Values of maximum shift of a host atom and defect formation energy for point defects in crystals that contain titanium

Below are 18 point defects in crystals that contain titanium with their maximum shift of a host atom and defect formation energy. All values were calculated with MACE-MPA-0+D3(BJ) using MACE 0.3.16.

```
crystal      crystal structure                                               defect  max. shift of a host atom (Å)  defect formation energy (eV)
Ti2Sn2SeS7                P3m1    Ti-on-Sn antisite (site 1 of 2), cell of 36 atoms                            0.1                         -2.09
HfTi3O8                   C222    Hf-on-Ti antisite (site 2 of 2), cell of 36 atoms                            0.1                         -1.38
Mg2TiGeO6                   R3    Ti-on-Mg antisite (site 1 of 2), cell of 40 atoms                            0.1                         -0.32
BaTiO3                    Amm2                     H interstitial, cell of 31 atoms                            0.3                          0.29
TiNiSn            half-Heusler                  Sn-on-Ti antisite, cell of 24 atoms                            0.1                          1.58
Hf3TiO8                  I-42m                     O interstitial, cell of 25 atoms                            0.7                          1.99
Ti2Sn3Se4S6               P3m1            S vacancy (site 2 of 6), cell of 44 atoms                            0.4                          2.24
HfTiN2Cl2                 Pmm2            N vacancy (site 1 of 2), cell of 23 atoms                            0.3                          2.36
TiGaCl6                      –           Cl-on-Ga antisite, sheet, cell of 32 atoms                            0.5                          2.38
TiPtSi                    Pnma                         Ti vacancy, cell of 23 atoms                            0.1                          3.44
ZrTiPb2O6                 Pmm2  O vacancy (next to 1 Ti and 1 Zr), cell of 29 atoms                            0.5                          5.00
BaSrTi2O6                 P4mm            O vacancy (site 1 of 4), cell of 29 atoms                            0.2                          5.23
ZrHfTi2O8                   Cm            O vacancy (site 2 of 8), cell of 35 atoms                            0.3                          5.60
TiS2                         –                  Ti vacancy, sheet, cell of 47 atoms                            0.1                          6.56
Mg4ZrTiO8                 C2/m           Mg vacancy (6-fold site), cell of 27 atoms                            0.2                          8.02
BaSrHfTiO6               F-43m                         Ba vacancy, cell of 39 atoms                            0.1                          8.12
MgTi2CdO6                   R3    Cd-on-Ti antisite (site 1 of 2), cell of 40 atoms                            0.3                          8.96
ZrTiO4                  I4_1/a                         Zr vacancy, cell of 23 atoms                            0.5                         15.70
```

Among these, the Zr vacancy in ZrTiO4 has the highest defect formation energy (15.70 eV) and the Ti-on-Sn antisite in Ti2Sn2SeS7 has the lowest defect formation energy (-2.09 eV). Sorting by maximum shift of a host atom doesn't bring the defect formation energy into any clear order here.

The defect energies are for neutral defects, with atoms taken from or given to the pure elements.